Calculated elastic constant C12 and Debye temperature for crystals of three elements

The table below lists the elastic constant C12 and Debye temperature of 10 crystals of three elements, all calculated with SevenNet-0 in SevenNet.

| crystal | structure | C12 (GPa) | elastic Debye temperature (K) |
|---|---|---|---|
| CoNiRu2 | P-6m2 | 230.5 | 330 |
| Nb6CN2 | P312 | 216.9 | 415 |
| Fe8CoNi3 | P-3m1 | 213.4 | 420 |
| Co6NiPt | P4/mmm | 189.9 | 357 |
| AlPtMo6 | Pm-3 | 151.2 | 381 |
| ZnIn2O4 | spinel | 110.7 | 386 |
| TiAl2Ag | I-4m2 | 108.2 | 235 |
| ZnNiAg | P-62m | 106.0 | 196 |
| Eu3GaO | Pm-3m | 37.3 | 218 |
| ThRb2F6 | P-62m | 32.3 | 229 |

There is a general trend in the table for the Debye temperature to be higher where the elastic constant C12 is higher. One exception is CoNiRu2. Its elastic constant C12 is higher than that of ZnIn2O4 (230.5 GPa against 110.7 GPa), yet its Debye temperature is lower (330 K against 386 K).